# Crystals of space group R3 that contain lead: formation energy and band gap

For 10 crystals of space group R3 that contain lead, the formation energy and band gap were calculated with r2SCAN, using GPAW. The results are given in the following table.

| crystal | formation energy (eV/atom) | band gap (eV) |
|---|---|---|
| Al3Pd4Pb | -0.6499 | 0.00 |
| Ru4Si3Pb | -0.2253 | 0.00 |
| Ru4SiPb3 | 0.2670 | 0.00 |
| Si5Ge2PbC4 | 0.3381 | 0.34 |
| MgCdGePbO6 | -1.6693 | 1.02 |
| ZnSn2PbO6 | -1.5815 | 1.35 |
| Al2SnPbO6 | -2.2634 | 1.73 |
| ScAlSnPbO6 | -2.4693 | 2.81 |
| CsKPbH6O6 | -1.2450 | 2.83 |
| BaScNbPbO6 | -2.9672 | 3.25 |

The data indicate that a lower formation energy is usually found alongside a larger band gap. Against the tendency, Si5Ge2PbC4 shows a larger band gap than Al3Pd4Pb (0.34 eV against 0.00 eV) together with a higher formation energy (0.3381 eV/atom against -0.6499 eV/atom). The 6 crystals that contain oxygen have a mean band gap of 2.17 eV. The others have a mean of 0.09 eV.